What follows are the calculated density, mean nearest-neighbour distance and band gap of 6 crystals of space group P2/m. The method was SCAN+rVV10, and the program was VASP. The mean atomic mass comes from the formula alone, not from the calculations.

```json
[
  {"crystal": "ZrHfS4", "mean atomic mass (u)": 66.33, "density (g/cm³)": 4.90, "mean nearest-neighbour distance (Å)": 2.536, "band gap (eV)": 1.18},
  {"crystal": "Bi4Te4SeS", "mean atomic mass (u)": 145.74, "density (g/cm³)": 7.54, "mean nearest-neighbour distance (Å)": 3.036, "band gap (eV)": 0.27},
  {"crystal": "Bi4Te4SO", "mean atomic mass (u)": 139.44, "density (g/cm³)": 7.86, "mean nearest-neighbour distance (Å)": 2.878, "band gap (eV)": 0.33},
  {"crystal": "FeCo2Ni", "mean atomic mass (u)": 58.10, "density (g/cm³)": 8.96, "mean nearest-neighbour distance (Å)": 2.454, "band gap (eV)": 0.00},
  {"crystal": "FeNiPd2", "mean atomic mass (u)": 81.84, "density (g/cm³)": 10.30, "mean nearest-neighbour distance (Å)": 2.597, "band gap (eV)": 0.00},
  {"crystal": "FeNiPt2", "mean atomic mass (u)": 126.17, "density (g/cm³)": 15.89, "mean nearest-neighbour distance (Å)": 2.601, "band gap (eV)": 0.00}
]
```

Whatever crystal comes next by mean nearest-neighbour distance also comes next by mean atomic mass. The two orders are the same. The mean nearest-neighbour distance spans a range from 2.454 Å for FeCo2Ni to 3.036 Å for Bi4Te4SeS. By mean nearest-neighbour distance, FeNiPd2 and FeNiPt2 are close to twins, at 2.597 Å and 2.601 Å. By mean atomic mass, they are clearly apart, at 81.84 u and 126.17 u.